## Point defects in crystals that contain niobium: outward shift of the neighbours and defect formation energy

Listed here are 13 point defects in crystals that contain niobium together with their outward shift of the neighbours and defect formation energy. The values come from PBE calculations run in VASP.

```
crystal         crystal structure                                                                      defect  mean outward shift of neighbours (Å)  defect formation energy (eV)
Nb2WCN2                      P3m1                                                 C vacancy, cell of 23 atoms                                  0.01                           3.1
NbWMoSi6                     I4mm                                                Nb vacancy, cell of 35 atoms                                 −0.05                           4.4
TaNbPdS6                        –                            S vacancy (site 5 of 6), sheet, cell of 26 atoms                                  0.15                           1.4
NbAl10W                      P312                                  Al vacancy (site 4 of 5), cell of 35 atoms                                 −0.02                           2.3
Ta2Nb2Al10CuAg             I4/mmm                                                Nb vacancy, cell of 31 atoms                                  0.08                           1.4
TaNbCo4                     F-43m                                         Ta-on-Co antisite, cell of 24 atoms                                  0.04                           0.6
ScNbO4                     Cmc2_1                                  O vacancy (next to 1 Nb), cell of 23 atoms                                  0.19                           5.1
NbVN2                        Pmma                                          Nb-on-V antisite, cell of 32 atoms                                  0.04                          −0.2
Nb3CN2                      P-6m2                                                 N vacancy, cell of 23 atoms                                  0.03                           3.7
HfTa2NbC4                    Cmmm                                         Ta-on-Nb antisite, cell of 32 atoms                                 −0.01                          −0.1
TaNbP2                       Imm2  Ta-on-Nb antisite, −2% biaxial strain in the (001) plane, cell of 36 atoms                                  0.00                           0.2
TaNbC2                      P-6m2                                                Nb vacancy, cell of 31 atoms                                  0.08                           6.1
Ta2NbN3                     P-6m2                         N vacancy (next to 3 Nb and 3 Ta), cell of 23 atoms                                  0.01                           4.5
```

The highest defect formation energy in the table belongs to the Nb vacancy in TaNbC2, at 6.1 eV, and the lowest to the Nb-on-V antisite in NbVN2, at −0.2 eV. The outward shift of the neighbours does not follow the defect formation energy in any clear way across this set.

Each defect is neutral, and its energy is computed for atoms exchanged with the pure elements.